# The minimum direct gaps of crystals of space group Cm

For 15 crystals of space group Cm, the minimum direct gaps were calculated with HSE06@PBE using GPAW, and the results are collected in the following table. Before these calculations, the structures were relaxed with a different method, r2SCAN. The mean atomic mass given in the table is not a calculated result but follows directly from the chemical formula.

| crystal | minimum direct gap (eV) | mean atomic mass (u) |
|---|---|---|
| KPH2SeO3 | 5.201 | 24.88 |
| MgZnGe2O6 | 2.406 | 33.09 |
| Al5GaSb2P4 | 1.311 | 47.67 |
| NaLiY2S4 | 2.944 | 42.00 |
| Al5SbAs3P | 1.449 | 51.24 |
| Si13Ge | 1.343 | 31.27 |
| Al4SbP3 | 1.386 | 40.33 |
| Lu2NbAlO7 | 6.350 | 52.89 |
| AlGa2InP4 | 1.910 | 50.64 |
| CaMg2ZnCd2Se6 | 2.356 | 71.06 |
| Al2GaInSe6 | 2.093 | 71.23 |
| Al5InN6 | 3.924 | 27.81 |
| AlGaIn4N6 | 1.621 | 53.34 |
| AlB3P2N2 | 1.719 | 18.67 |
| Al5InP6 | 2.315 | 36.30 |

Among all entries, the largest minimum direct gap is found for Lu2NbAlO7 and the smallest minimum direct gap for Al5GaSb2P4, with values of 6.350 eV and 1.311 eV respectively. Here the mean atomic mass varies without any evident dependence on the minimum direct gap.

For CaMg2ZnCd2Se6 and Al5InP6, the minimum direct gap takes almost the same value (2.356 eV and 2.315 eV), whereas the mean atomic mass clearly does not (71.06 u and 36.30 u). Separating the table into the 3 crystals that contain oxygen and the rest gives mean values of the minimum direct gap of 4.652 eV and 2.031 eV respectively.